So what we're looking at is mean nearest-neighbour distance and Fermi velocity for 7 crystals of space group P4/mmm, all calculated with PBE in CP2K. These calculations do not settle whether the crystals can be made. Some of them have only ever existed on paper.

| crystal | mean nearest-neighbour distance (Å) | mean Fermi velocity (×10⁵ m/s) |
|---|---|---|
| GaTlSeS | 2.82 | 8.380 |
| AlTlSeS | 2.82 | 7.633 |
| InTlSeS | 2.94 | 7.109 |
| AuPd | 2.86 | 4.998 |
| FeAg | 2.73 | 4.141 |
| CdHgO2 | 2.43 | 3.489 |
| Fe2CoAu | 2.53 | 2.953 |

Among these crystals, GaTlSeS has the highest Fermi velocity, 8.380 ×10⁵ m/s, while Fe2CoAu has the lowest, 2.953 ×10⁵ m/s. If you sort by mean nearest-neighbour distance, you'll see that the Fermi velocity mostly goes up along with it, so a larger mean nearest-neighbour distance tends to come with a higher Fermi velocity. If you compare InTlSeS with GaTlSeS, it goes against the trend. InTlSeS has the larger mean nearest-neighbour distance (2.94 Å against 2.82 Å), and still its Fermi velocity (7.109 ×10⁵ m/s) is lower than that of GaTlSeS (8.380 ×10⁵ m/s). Take AlTlSeS 7.633 ×10⁵ m/s, GaTlSeS 8.380 ×10⁵ m/s, InTlSeS 7.109 ×10⁵ m/s. Only one element changes, down the group, and the Fermi velocity shows no steady rise or fall. Take the 3 crystals that contain sulfur. Their mean Fermi velocity is 7.707 ×10⁵ m/s. For the remaining crystals it's 3.895 ×10⁵ m/s.